The table lists the density and effective hole mass of 11 crystals that contain palladium, calculated with PBEsol in the unnamed code.

| crystal | density (g/cm³) | hole mass (mₑ) |
|---|---|---|
| Hf4PdPt3Ge4 (P-43m) | 12.412 | 0.36 |
| Zr4PdPt3Ge4 (P-43m) | 9.742 | 0.43 |
| Sc4PdPt3Sb4 (P-43m) | 8.991 | 0.25 |
| Ti4Pd3PtGe4 (P-43m) | 8.082 | 0.79 |
| PdPtTeSeS2 (P1) | 7.311 | 1.15 |
| PdPtI4 (Pc) | 7.144 | 0.67 |
| BaPdO3 (P6_3/mmc) | 6.696 | 2.91 |
| Pd3PtTe2Se2S4 (P1) | 6.677 | 0.68 |
| KYPdO3 (Imm2) | 5.718 | 1.97 |
| Rb4PdPt (R-3m) | 4.420 | 1.71 |
| K4PdPt (R-3m) | 3.510 | 1.54 |

A larger effective hole mass is, for most entries, accompanied by a lower density. One exception concerns BaPdO3 and K4PdPt. The effective hole mass is larger for BaPdO3 (2.91 mₑ) than for K4PdPt (1.54 mₑ), whereas the density is higher for BaPdO3 (6.696 g/cm³) than for K4PdPt (3.510 g/cm³). No crystal in the table exceeds the effective hole mass of BaPdO3 (2.91 mₑ), and none falls below that of Sc4PdPt3Sb4 (0.25 mₑ). Averaged over the 3 crystals that contain germanium, the effective hole mass is 0.53 mₑ. For the remaining crystals the mean is 1.36 mₑ.